Computed formation energy and net spin moment per atom outside the frozen 4f shells of crystals of space group C2/m

The following table gives calculated formation energy and net spin moment per atom outside the frozen 4f shells for 8 crystals of space group C2/m. The calculations used PBE as implemented in VASP. The column for mean atomic mass reflects only the formula of each crystal, not any calculated property.

| crystal | mean atomic mass (u) | formation energy (eV/atom) | net moment per atom, without frozen 4f (μB) |
|---|---|---|---|
| DyY2Mn9Pt2 | 87.5 | -0.12 | 0.224 |
| NdCo8As2 | 69.6 | -0.18 | 0.885 |
| Dy8Fe5C12 | 68.9 | -0.21 | 0.232 |
| Ho8FeRh4B12 | 76.7 | -0.41 | 0.000 |
| NdHoFeSi2 | 84.2 | -0.65 | 0.000 |
| Sm2CoGe2 | 101.0 | -0.70 | 0.114 |
| Tm4InNi2Ge4 | 108.9 | -0.77 | 0.000 |
| Tm3NiSi3 | 92.8 | -0.83 | 0.000 |

Crystals with a larger net spin moment per atom outside the frozen 4f shells generally have a higher formation energy as well. Sm2CoGe2 has a larger net spin moment per atom outside the frozen 4f shells than Ho8FeRh4B12 (0.114 μB against 0.000 μB), yet its formation energy is lower, at -0.70 eV/atom against -0.41 eV/atom.